We calculated the ionisation energy and minimum direct gap of 7 films with (11-20) faces with r2SCAN+D4. The calculations were run in the unnamed code, and the results are collected in the table below. Before these calculations, the structures had been relaxed with another method, PBE.

```
crystal          crystal structure    film  ionisation energy (eV)  minimum direct gap (eV)
InCuO2(11-20)             P6_3/mmc   8.4 Å                    4.63                     0.40
Ga5As2P3(11-20)                R3m   5.9 Å                    5.48                     0.87
Mg3ZnO4(11-20)                R-3m   4.5 Å                    4.47                     1.11
MgHgTeSe(11-20)                R3m  13.5 Å                    5.51                     1.33
GaInAs2(11-20)                P3m1   4.2 Å                    5.66                     2.02
Al2PN(11-20)                  P3m1   5.2 Å                    5.58                     2.04
CdHgTeS(11-20)                P3m1   4.5 Å                    5.84                     2.08
```

Broadly, the minimum direct gap follows the ionisation energy: a higher ionisation energy mostly goes with a larger minimum direct gap. Compare InCuO2(11-20) with Mg3ZnO4(11-20): the ionisation energy of InCuO2(11-20) is higher (4.63 eV against 4.47 eV), while its minimum direct gap is smaller (0.40 eV against 1.11 eV). This runs against the tendency. Of the crystals listed, CdHgTeS(11-20) has the largest minimum direct gap, at 2.08 eV, and InCuO2(11-20) has the smallest minimum direct gap, at 0.40 eV.